# A table of mean nearest-neighbour distance and density of states at the Fermi level for crystals that contain niobium

Here we look at 15 crystals that contain niobium. Their mean nearest-neighbour distance and density of states at the Fermi level, given in the table, come from calculations with PBEsol carried out in GPAW.

| crystal | structure | mean nearest-neighbour distance (Å) | DOS at the Fermi level (states/eV per atom) |
|---|---|---|---|
| YNb | R-3m | 3.155 | 1.2 |
| YNb | WC type | 3.151 | 1.2 |
| NbW2Mo2 | Fmmm | 2.715 | 0.5 |
| TaNbSi2Ge2 | Cm | 2.687 | 0.3 |
| NbMnInCo | F-43m | 2.634 | 0.2 |
| NbMnGaCo | F-43m | 2.549 | 0.1 |
| NbP | WC type | 2.524 | 0.2 |
| NbCo2 | cubic Laves | 2.487 | 1.5 |
| NbCo2 | CdI2 type | 2.484 | 1.1 |
| TaNbP2 | P3m1 | 2.401 | 0.4 |
| YNbC2 | R-3m | 2.295 | 0.2 |
| TaNbCN | Cm | 2.213 | 0.5 |
| TaNbVC3 | P3m1 | 2.158 | 0.4 |
| NbO2 | P4_2/mnm | 2.009 | 0.5 |
| TiNbO4 | I-4m2 | 1.986 | 0.6 |

The mean nearest-neighbour distance does not follow the density of states at the Fermi level in any obvious way here. The density of states at the Fermi level ranges from 0.1 states/eV per atom for NbMnGaCo up to 1.5 states/eV per atom for NbCo2 (cubic Laves).